The table lists the volume per atom and lattice parameter b of 11 crystals of space group Ama2, calculated with PBE in CP2K.

\begin{tabular}{lrr}
\hline
crystal & volume per atom (Å³) & b (Å) \\
\hline
Ba2SnS4 & 32.08 & 11.072 \\
Sr2SnS4 & 28.26 & 10.591 \\
SnPb2S4 & 28.15 & 10.504 \\
Ca2SnS4 & 25.46 & 10.263 \\
NbVN2 & 9.81 & 10.059 \\
In2CdTe2Se2 & 34.24 & 9.004 \\
GaInCu2Se4 & 24.41 & 8.175 \\
TaNb2Sb & 18.66 & 7.509 \\
Ta2NbSb & 18.64 & 7.494 \\
TaW3 & 16.74 & 7.237 \\
WMo & 16.24 & 7.171 \\
\hline
\end{tabular}

On the whole, the volume per atom and the lattice parameter b rise together: where the volume per atom is larger, the lattice parameter b is mostly larger too. The trend does not hold for In2CdTe2Se2 and SnPb2S4. Although In2CdTe2Se2 has the larger volume per atom, 34.24 Å³ compared with 28.15 Å³, its lattice parameter b of 9.004 Å is smaller than that of SnPb2S4, 10.504 Å.

Going down the group in the series Ca2SnS4 25.46 Å³, Sr2SnS4 28.26 Å³, Ba2SnS4 32.08 Å³, the volume per atom rises without interruption. The 3 crystals that contain niobium have a mean volume per atom of 15.70 Å³. For the others, the mean is 25.70 Å³.